Using VASP at the PBE level, I obtained the maximum shift of a host atom, maximum atomic spin moment and outward shift of the neighbours of 19 point defects in crystals that contain tellurium, as listed below.

```
crystal      crystal structure                                                                  defect  max. shift of a host atom (Å)  max. spin moment of an atom (μB)  mean outward shift of neighbours (Å)
Al2CdTe4                   I-4                       Te-on-Al antisite (site 1 of 2), cell of 35 atoms                            0.4                              0.22                                 0.374
Li2GeTeO6                   R3                                            Te vacancy, cell of 39 atoms                            0.4                              0.63                                 0.230
WTe2                         –                               W-on-Te antisite, sheet, cell of 36 atoms                            0.2                              0.88                                 0.223
Pb5TeS4                   R-3m                              Pb vacancy (site 2 of 3), cell of 29 atoms                            0.2                              0.00                                 0.160
Be4TeO7                  F-43m                                            Be vacancy, cell of 47 atoms                            0.2                              0.24                                 0.095
Rb4TeS                    R-3m                              Rb vacancy (4-fold site), cell of 23 atoms                            0.3                              0.12                                 0.085
Li3SbTe4                 P-43m                                     Te-on-Sb antisite, cell of 32 atoms                            0.1                              0.11                                 0.073
Na2Te             antifluorite                                            Na vacancy, cell of 23 atoms                            0.1                              0.10                                 0.067
FeTe2                     Pnnm                                            Fe vacancy, cell of 23 atoms                            0.1                              0.11                                 0.036
EuPbTe2                   R-3m                                     Pb-on-Eu antisite, cell of 28 atoms                            0.0                              6.63                                 0.015
Cd4Hg2TeS5                  Cm                              Cd vacancy (site 1 of 4), cell of 23 atoms                            0.2                              0.01                                -0.051
GeSb2Te2Se2                  –               Ge-on-Sb antisite (next to 6 Te), sheet, cell of 28 atoms                            0.2                              0.12                                -0.062
RuTeSe                  Pmn2_1                                     Ru-on-Se antisite, cell of 24 atoms                            0.1                              1.08                                -0.084
MgTe                  wurtzite  Mg vacancy, −0.5% biaxial strain in the (0001) plane, cell of 35 atoms                            0.1                              0.20                                -0.085
SnBiSbTe4                    –                                     Sn vacancy, sheet, cell of 27 atoms                            0.4                              0.07                                -0.106
Ce2TeS2                  P-3m1                                      S-on-Te antisite, cell of 30 atoms                            0.1                              0.96                                -0.124
HgCdTe2                    R3m                                            Cd vacancy, cell of 27 atoms                            0.3                              0.00                                -0.231
Mg3MnTe4                 P-4m2                             Te vacancy (next to 4 Mg), cell of 31 atoms                            0.7                              4.19                                -0.290
CsRbTeBr6                F-43m                                            Te vacancy, cell of 35 atoms                            3.2                              0.57                                -0.357
```

No clear tendency links the maximum atomic spin moment to the outward shift of the neighbours among these crystals.